Table of effective electron mass and lattice parameter a for crystals of space group P4mm that contain bromine

The table lists the effective electron mass and lattice parameter a of 12 crystals of space group P4mm that contain bromine, calculated with PBEsol in VASP 6.6.1.

```
crystal       electron mass (mₑ)  a (Å)
Cs2Pb2Br3Cl3               0.469   5.76
CsInBrCl                   0.319   3.98
CsSrBrCl2                  0.396   5.61
Ba2IBrF2                   0.485   4.53
Cs2Sn2Br3Cl3               0.408   5.65
CsKIBr                     0.361   5.00
Sr2H2BrCl                  0.522   4.11
KInBrCl                    0.331   3.82
Ba2BrClF2                  0.527   4.40
Ca6As2Br3Cl3               0.397   5.78
RbInBrCl                   0.319   3.89
Cs2Ge2Br3Cl3               0.118   5.38
```

Ca6As2Br3Cl3 has the largest lattice parameter a in the table (5.78 Å). The smallest lattice parameter a is found for KInBrCl (3.82 Å). The table shows no clear relation between effective electron mass and lattice parameter a. The lattice parameter a increases at each step of the series KInBrCl 3.82 Å, RbInBrCl 3.89 Å, CsInBrCl 3.98 Å, in which only one element changes, moving down a group of the periodic table. Averaged over the 3 crystals that contain indium, the lattice parameter a is 3.90 Å, compared with 5.14 Å for the rest.